Calculated minimum optical phonon frequency, heat capacity at 300 K and c-axis thermal expansion coefficient at 300 K for crystals that contain tantalum

Below are the minimum optical phonon frequency, heat capacity at 300 K and c-axis thermal expansion coefficient at 300 K of 10 crystals that contain tantalum. Every value was computed with PBEsol using VASP 6.6.1.

```
crystal	structure	min. optical phonon at Γ (cm⁻¹)	isobaric heat capacity at 300 K (J/(K·mol of atoms))	c-axis thermal expansion coefficient at 300 K (×10⁻⁶/K)
TaB2	P6/mmm	413.0	16.9	12
TaV2N3	R32	296.4	17.5	4
HfTa3C4	P4/mmm	114.3	18.8	4
LiTaO3	P6_322	95.3	18.8	8
TiTaN2	P-3m1	194.8	19.7	2
TaMoC2	P-3m1	145.3	19.8	2
TaSiAs	P4/nmm	93.6	22.6	7
TaAl3	P4/mmm	78.3	23.5	13
TaGa3	I4/mmm	84.7	24.4	12
TaPt	P4/mmm	118.9	24.8	5
```

The heat capacity at 300 K and the minimum optical phonon frequency run roughly against each other in this table, in that a higher heat capacity at 300 K usually comes with a lower minimum optical phonon frequency. This does not hold for TaPt and TaSiAs. The heat capacity at 300 K of TaPt is higher (24.8 J/(K·mol of atoms) against 22.6 J/(K·mol of atoms)), but its minimum optical phonon frequency of 118.9 cm⁻¹ is higher than the 93.6 cm⁻¹ of TaSiAs. Of all the entries, TaPt comes out with the highest heat capacity at 300 K (24.8 J/(K·mol of atoms)) and TaB2 with the lowest heat capacity at 300 K (16.9 J/(K·mol of atoms)).